We calculated the change in volume per atom, maximum atomic spin moment and gap between filled and empty levels of 10 phosphorus-doped crystals that contain oxygen with PBEsol. The calculations were run in VASP, and the results are collected in the table below.

| crystal | crystal structure | defect | change in volume (%) | max. spin moment of an atom (μB) | gap between filled and empty levels (eV) |
|---|---|---|---|---|---|
| Ca3CdO4 | Cmmm | P-doped, cell of 32 atoms | 4.688 | 0.306 | 0.0 |
| Zn2Sn3O8 | P6_3mc | P-doped, cell of 26 atoms | 2.555 | 0.255 | 0.0 |
| InAgO2 | R-3m | P-doped, cell of 28 atoms | 3.782 | 0.218 | 0.0 |
| NbSi2BiO8 | I-4m2 | P-doped, cell of 36 atoms | 3.712 | 0.272 | 0.1 |
| Al2GaInO6 | Cm | P-doped, cell of 30 atoms | 6.154 | 0.278 | 0.2 |
| SrTiO3 | P4/mmm | P-doped, +1% biaxial strain in the (001) plane, cell of 30 atoms | 4.838 | 0.303 | 0.2 |
| CsAgO | I4/mmm | P-doped, cell of 36 atoms | 3.771 | 0.270 | 0.5 |
| In2SiGeO7 | Cm | P-doped, cell of 33 atoms | 4.028 | 0.293 | 0.5 |
| Al2O3 | R-3 | P-doped, cell of 40 atoms | 4.355 | 0.320 | 0.7 |
| SnSiO4 | C222_1 | P-doped, cell of 24 atoms | 5.177 | 0.377 | 1.1 |

- The maximum atomic spin moment ranges from 0.218 μB for P-doped InAgO2 to 0.377 μB for P-doped SnSiO4.
- The change in volume per atom and the maximum atomic spin moment tend to go together here. Where the change in volume per atom is larger, the maximum atomic spin moment is mostly larger as well.
- One exception is P-doped Al2GaInO6. Its change in volume per atom is larger than that of P-doped Al2O3 (6.154 % against 4.355 %), yet its maximum atomic spin moment is smaller (0.278 μB against 0.320 μB).
- The 3 crystals that contain indium have a mean maximum atomic spin moment of 0.263 μB. For the others the mean is 0.300 μB.